**Results for crystals of space group I-4 that contain tellurium: lattice parameter a and band gap**

The table below lists the lattice parameter a and band gap of 19 crystals of space group I-4 that contain tellurium, calculated with LDA in VASP.

| crystal | a (Å) | band gap (eV) |
|---|---|---|
| VGaAg2Te4 | 6.1502 | 0.000 |
| AgAuHgSiTe4 | 6.2420 | 0.000 |
| GaFeAg2Te4 | 6.1153 | 0.000 |
| Cu2HgSnTe4 | 6.1241 | 0.000 |
| GeSnTe4 | 5.8312 | 0.000 |
| GaInAg2Te4 | 6.2774 | 0.192 |
| In2HgTe4 | 6.1647 | 0.437 |
| MgZnHg2Te4 | 6.3050 | 0.469 |
| AlInCu2Te4 | 6.0389 | 0.581 |
| AlGaAg2Te4 | 6.2095 | 0.659 |
| In2CdTe4 | 6.1614 | 0.737 |
| MgZnCdHgTe4 | 6.3064 | 0.745 |
| ZnIn2Te4 | 6.0400 | 0.834 |
| Ga2CdTe4 | 6.0281 | 1.000 |
| YInAg2Te4 | 6.3831 | 1.061 |
| Al2CuAgTe4 | 6.0720 | 1.100 |
| MgZnCd2Te4 | 6.3008 | 1.188 |
| Al2CdTe4 | 6.0676 | 1.597 |
| BeTeO4 | 4.8568 | 2.608 |

Descending one group of the periodic table in the series Al2CdTe4 1.597 eV, Ga2CdTe4 1.000 eV, In2CdTe4 0.737 eV, the band gap decreases at every step. The band gap and the lattice parameter a do not appear to be related in any systematic way for these crystals. As is usual for LDA, the calculated band gaps are expected to be smaller than measured ones.